Calculated effective electron mass and minimum direct gap for crystals of space group Cm

For 6 crystals of space group Cm we have calculated the effective electron mass and minimum direct gap with TASK, and the runs were done in GPAW 26.7.0. The results are tabulated below. Before these calculations, all structures were relaxed with PBEsol.

| crystal | electron mass (mₑ) | minimum direct gap (eV) |
|---|---|---|
| Au2HgSiTe3S | 0.258 | 0.8 |
| Mg4TeS3 | 0.374 | 4.2 |
| ScAlGaInO6 | 0.417 | 4.8 |
| AlGa3O6 | 0.332 | 4.5 |
| Cu2HgSiTe3S | 0.181 | 0.7 |
| Zn4TeS3 | 0.247 | 2.3 |

Of the crystals listed, ScAlGaInO6 has the largest minimum direct gap, at 4.8 eV, whilst Cu2HgSiTe3S has the smallest, at 0.7 eV. There is a general tendency in the table for a larger minimum direct gap to go with a larger effective electron mass, although it does not hold for every pair. AlGa3O6 goes against this: its minimum direct gap is larger than that of Mg4TeS3 (4.5 eV against 4.2 eV), yet its effective electron mass is smaller (0.332 mₑ against 0.374 mₑ).